Substitution energy and density of states near the Fermi level of selected point defects in crystals that contain niobium

For 11 point defects in crystals that contain niobium I calculated substitution energy and density of states near the Fermi level with r2SCAN. The runs were done in the unnamed plane-wave code, and the results are in the table.

```
crystal   crystal structure                      defect  substitution energy (eV)  DOS within 0.4 eV of the Fermi level (states/eV per atom)
Ti2NbN3              I4/mmm   W-doped, cell of 30 atoms                       2.3                                                      0.430
NbB2                 P6/mmm   W-doped, cell of 54 atoms                       2.1                                                      0.341
Ta2NbC3               P-3m1   W-doped, cell of 24 atoms                       1.8                                                      0.307
NbO                   Pm-3m   F-doped, cell of 24 atoms                       1.8                                                      0.447
NbPbS2             P6_3/mmc   I-doped, cell of 32 atoms                       1.5                                                      0.272
Nb5Si3             P6_3/mcm  Sb-doped, cell of 32 atoms                       1.4                                                      0.569
NbAlRu2             Heusler  Ga-doped, cell of 32 atoms                       0.6                                                      0.070
Nb3In                 Pm-3n  Hg-doped, cell of 32 atoms                       0.6                                                      1.237
TiNb2Mo3             P4/mmm  Ta-doped, cell of 24 atoms                      −0.1                                                      1.032
NbCrN                P4/nmm  Mo-doped, cell of 24 atoms                      −0.2                                                      0.354
Ta2NbN3               P-62c  Hf-doped, cell of 36 atoms                      −1.3                                                      0.091
```

I see no consistent connection between density of states near the Fermi level and substitution energy in these data. The highest density of states near the Fermi level in the table belongs to Hg-doped Nb3In (1.237 states/eV per atom), the lowest to Ga-doped NbAlRu2 (0.070 states/eV per atom).